For 10 crystals of space group I4/mmm, the density and lattice parameter a were calculated with revPBE, using VASP 6.6.1. The values are collected below. The mean atomic mass is read off the formula, so it does not depend on the calculations.

| crystal | density (g/cm³) | a (Å) | mean atomic mass (u) |
|---|---|---|---|
| Pt2Si | 14.500 | 3.9814 | 139 |
| NbGe2 | 7.866 | 3.4152 | 79 |
| Al2CoIr | 9.763 | 4.1806 | 76 |
| Ti2Pd | 6.786 | 3.1386 | 67 |
| Al2CoRu | 6.927 | 4.1624 | 53 |
| Al2CoCu | 5.786 | 4.0975 | 44 |
| YSc2InN4 | 5.579 | 4.7165 | 44 |
| YSc2GaN4 | 5.152 | 4.6819 | 38 |
| YSc2AlN4 | 4.548 | 4.6418 | 33 |
| Sc2AlN3 | 4.059 | 3.1459 | 26 |

The highest density in the set belongs to Pt2Si at 14.500 g/cm³, the lowest to Sc2AlN3 at 4.059 g/cm³. On the whole, the density rises with the mean atomic mass: where the mean atomic mass is higher, the density tends to be higher too. One case against the tendency: NbGe2 has a mean atomic mass of 79 u and Al2CoIr one of 76 u, but the density of NbGe2 (7.866 g/cm³) is lower than that of Al2CoIr (9.763 g/cm³). NbGe2 has the heavier atoms but still the lower density. This follows from the larger volume per atom in NbGe2: 16.760 Å³, against 12.973 Å³ in Al2CoIr. Density is mean atomic mass over volume per atom, and the volume difference outweighs the mass difference. Split by whether they contain nitrogen, the crystals give mean densities of 4.835 g/cm³ (the 4 that do) and 8.605 g/cm³ (the rest). The series YSc2AlN4 4.548 g/cm³, YSc2GaN4 5.152 g/cm³, YSc2InN4 5.579 g/cm³ differs in one element only, taken from successive rows of one group. The density rises throughout.